The volumes per atom of 15 crystals that contain titanium follow. They were calculated with SIESTA, using PW91. Unlike the other columns, the mean atomic mass follows from the formula.

<table>
<tr><th>crystal</th><th>volume per atom (Å³)</th><th>mean atomic mass (u)</th></tr>
<tr><td>TiTaMo10 (I4/mmm)</td><td>16.06</td><td>99.0</td></tr>
<tr><td>TiMo5 (P4/mmm)</td><td>15.88</td><td>87.9</td></tr>
<tr><td>Sr2TiNbSe6 (P4/mmm)</td><td>26.44</td><td>79.0</td></tr>
<tr><td>Sr2TiOsS6 (I4/m)</td><td>20.95</td><td>60.6</td></tr>
<tr><td>ZrTiSiGe (P2_1)</td><td>17.14</td><td>60.0</td></tr>
<tr><td>BaLa2TiO6 (R32)</td><td>18.24</td><td>55.9</td></tr>
<tr><td>Sr2TiPbO6 (P4/mmm)</td><td>14.15</td><td>52.6</td></tr>
<tr><td>Sr2HfTiO6 (P4/mmm)</td><td>13.26</td><td>49.8</td></tr>
<tr><td>TiCrAsC (R3m)</td><td>12.63</td><td>46.7</td></tr>
<tr><td>TiV2WO8 (Pm)</td><td>10.66</td><td>38.5</td></tr>
<tr><td>Ti2VWO8 (Pmmm)</td><td>10.79</td><td>38.2</td></tr>
<tr><td>BaCaTi2O6 (Pm)</td><td>12.63</td><td>36.9</td></tr>
<tr><td>TiZnO3 (C2/m)</td><td>11.64</td><td>32.2</td></tr>
<tr><td>TiO (WC type)</td><td>9.79</td><td>31.9</td></tr>
<tr><td>TiVCN (R3m)</td><td>9.42</td><td>31.2</td></tr>
</table>

The largest volume per atom belongs to Sr2TiNbSe6, at 26.44 Å³. The smallest volume per atom belongs to TiVCN, at 9.42 Å³. In most cases a higher mean atomic mass goes with a larger volume per atom. This is a tendency, not a law. Compare TiTaMo10 and Sr2TiOsS6. The mean atomic mass of TiTaMo10 is higher: 99.0 u against 60.6 u. But its volume per atom is smaller: 16.06 Å³ against 20.95 Å³. TiMo5 is also an exception. Its mean atomic mass is higher than that of BaLa2TiO6, 87.9 u against 55.9 u. Yet its volume per atom is smaller: 15.88 Å³ against 18.24 Å³. Crystals that contain strontium: 4 entries, mean volume per atom 18.70 Å³. All others: mean volume per atom 13.17 Å³.